In the table, 12 zirconium-doped crystals are listed together with their substitution energy, distance to the site's neighbours, gap between filled and empty levels and change in volume per atom, obtained from r2SCAN calculations performed in the unnamed plane-wave code.

| crystal | crystal structure | defect | substitution energy (eV) | mean distance to neighbours (Å) | gap between filled and empty levels (eV) | change in volume (%) |
|---|---|---|---|---|---|---|
| MgTaNbO6 | P-42_1m | Zr-doped, cell of 36 atoms | 0.445 | 2.084 | 0.000 | 1.359 |
| Ba2LaTaO6 | R-3 | Zr-doped, cell of 40 atoms | 1.813 | 2.093 | 0.000 | 0.870 |
| SrHfO3 | Pnma | Zr-doped, cell of 40 atoms | 0.287 | 2.096 | 4.696 | 0.218 |
| Nb2O5 | C2/c | Zr-doped, cell of 28 atoms | 0.612 | 2.100 | 0.572 | 2.325 |
| GaIn3O6 | R3 | Zr-doped, cell of 40 atoms | −4.024 | 2.126 | 0.000 | 1.088 |
| Al2O3 | Pbcn | Zr-doped, cell of 40 atoms | 2.113 | 2.181 | 0.915 | 3.203 |
| HfGeO4 | I4_1/a | Zr-doped, cell of 24 atoms | 0.153 | 2.207 | 4.813 | 0.368 |
| ScTaO4 | C2/c | Zr-doped, cell of 24 atoms | 1.555 | 2.223 | 0.000 | 0.659 |
| YN | rock salt | Zr-doped, cell of 54 atoms | −0.358 | 2.324 | 0.000 | −0.954 |
| ZnS | wurtzite | Zr-doped, cell of 36 atoms | 0.998 | 2.534 | 0.100 | 2.000 |
| Cu2ZnSnSe4 | I-42m | Zr-doped, cell of 40 atoms | −2.390 | 2.561 | 0.257 | −0.135 |
| MoSi2 | P6_222 | Zr-doped, cell of 27 atoms | 0.323 | 2.680 | 0.000 | 2.406 |

Of the crystals listed, Zr-doped MoSi2 has the largest distance to the site's neighbours, 2.680 Å, and Zr-doped MgTaNbO6 has the smallest distance to the site's neighbours, 2.084 Å. The distances to the site's neighbours and substitution energies in the table show no consistent connection. The defect energies are for neutral defects, with atoms exchanged with the pure elements.